Crystals that contain germanium compared by volume per atom and density

For 8 crystals that contain germanium, the volume per atom and density listed here come from calculations with r2SCAN, carried out in the unnamed plane-wave code. The mean atomic mass listed in the table is not a result of the calculations. It follows directly from the chemical formula.

| crystal | structure | mean atomic mass (u) | volume per atom (Å³) | density (g/cm³) |
|---|---|---|---|---|
| GeSn3O8 | P2/m | 46.40 | 11.4 | 6.773 |
| Si4Ge3Sn | P3m1 | 56.12 | 22.8 | 4.092 |
| HfSi4Ge5 | I-4m2 | 65.40 | 22.7 | 4.785 |
| Ge3Sn | C2/m | 84.15 | 25.7 | 5.436 |
| GeSnSe2 | R-3m | 87.32 | 24.6 | 5.885 |
| Ge5Sn3 | R3m | 89.91 | 27.4 | 5.442 |
| GeTe | zinc blende | 100.11 | 37.7 | 4.408 |
| LaAuGe | P6_3mc | 136.17 | 23.9 | 9.451 |

The largest volume per atom in the table belongs to GeTe, at 37.7 Å³, while GeSn3O8 sits at the other end with 11.4 Å³. Broadly speaking, a larger volume per atom goes hand in hand with a higher mean atomic mass in this table. The trend does not always hold. Ge3Sn has a larger volume per atom than LaAuGe (25.7 Å³ against 23.9 Å³), yet its mean atomic mass is lower: 84.15 u compared with 136.17 u.